Below: band gaps for 9 crystals that contain magnesium, as calculated with PBEsol in GPAW. Before these runs, the structures had been relaxed using PBE. Mean atomic masses were taken from the formulas, not from the calculations.

| crystal | structure | band gap (eV) | mean atomic mass (u) |
|---|---|---|---|
| MgAg4Sn | F-43m | 0.00 | 95.7 |
| MgGa2Se4 | I-42m | 1.02 | 68.5 |
| MgPb2Te2Se | P-3m1 | 0.39 | 128.8 |
| Mg2CdHgTe3S | Pmm2 | 0.66 | 97.1 |
| Mg7Zr | Fm-3m | 0.00 | 32.7 |
| CsMgBr3 | P6_3/mmc | 3.91 | 79.4 |
| BaMg2P2 | P-3m1 | 1.06 | 49.6 |
| MgCdB4C4 | P2/m | 0.44 | 22.8 |
| MgZn2CdSe4 | Pm | 0.99 | 72.9 |

The mean atomic mass and the band gap did not follow each other in any clear way here.